Each of the 9 crystals of space group P-3m1 in this table comes with its density, formation energy and mean nearest-neighbour distance, as calculated with PBE+D3(BJ) in VASP.

| crystal | density (g/cm³) | formation energy (eV/atom) | mean nearest-neighbour distance (Å) |
|---|---|---|---|
| ZnCu2SiSe4 | 5.246 | -0.013 | 2.3181 |
| Sc2SeS2 | 2.861 | -1.513 | 2.4533 |
| VPtSe4 | 7.765 | -0.477 | 2.5129 |
| HfTiSe4 | 6.714 | -1.208 | 2.6073 |
| AsSe | 5.806 | -0.104 | 2.6408 |
| Zr2Se3S | 5.265 | -1.421 | 2.6422 |
| TaNbTe4 | 8.539 | -0.365 | 2.7880 |
| Mn2Sb2Te5 | 6.644 | -0.132 | 2.9030 |
| Bi2S | 8.758 | -0.213 | 2.9618 |

No crystal in the table exceeds the formation energy of ZnCu2SiSe4, at -0.013 eV/atom, and none falls below that of Sc2SeS2, at -1.513 eV/atom. Whatever the mean nearest-neighbour distance, the formation energy seems to go its own way in this table.

On average, the formation energy is -1.049 eV/atom for the 3 crystals that contain sulfur and -0.383 eV/atom for the others. With 2.6408 Å and 2.6422 Å, AsSe and Zr2Se3S are almost twins in mean nearest-neighbour distance. Their formation energy is another matter: -0.104 eV/atom for AsSe, -1.421 eV/atom for Zr2Se3S.